Calculated Debye temperature, Young's modulus, longitudinal speed of sound and density of crystals of space group P2_1/c

The table below lists the Debye temperature, Young's modulus, longitudinal speed of sound and density of 7 crystals of space group P2_1/c, calculated at the PBEsol level with VASP.

| crystal | elastic Debye temperature (K) | Young's modulus (GPa) | longitudinal speed of sound (km/s) | density (g/cm³) |
|---|---|---|---|---|
| LiCdN | 338.45 | 84 | 4.5 | 5.5 |
| MgAs2P2 | 342.80 | 77 | 5.0 | 3.7 |
| KAgO2 | 320.56 | 73 | 4.5 | 4.9 |
| PdPtSe2S2 | 209.94 | 54 | 3.1 | 6.9 |
| Ag2Te | 174.05 | 50 | 3.3 | 8.7 |
| RbInBr4 | 129.74 | 18 | 2.4 | 4.2 |
| RbTlBr4 | 104.60 | 13 | 2.1 | 4.6 |

Comparing the Debye temperature with the density, we find no clear trend in this table. The density ranges from 3.7 g/cm³ for MgAs2P2 to 8.7 g/cm³ for Ag2Te.